The table below lists the calculated Poisson's ratio and maximum zone-centre phonon frequency without LO shift of 10 crystals of space group C2/m. All values were obtained with PET-OMAD-S in UPET 0.3.1.

| crystal | Poisson's ratio | max. phonon at Γ, no LO shift (cm⁻¹) |
|---|---|---|
| YScAlN3 | 0.20 | 751.31 |
| Ge3SnTe4 | 0.24 | 150.39 |
| Hf6CN5 | 0.24 | 645.45 |
| Hf4Ti3N7 | 0.25 | 641.18 |
| Zr6CN5 | 0.25 | 596.57 |
| YScAl2N4 | 0.26 | 667.35 |
| SnPb3Te2Se2 | 0.28 | 120.45 |
| Sn4TeSe2S | 0.30 | 166.67 |
| AlGaSbAs | 0.30 | 201.65 |
| Ru3WO8 | 0.33 | 783.89 |

Of all the entries, Ru3WO8 shows the highest maximum zone-centre phonon frequency without LO shift and SnPb3Te2Se2 the lowest: 783.89 cm⁻¹ against 120.45 cm⁻¹. Knowing the maximum zone-centre phonon frequency without LO shift of one of these crystals says little about its Poisson's ratio.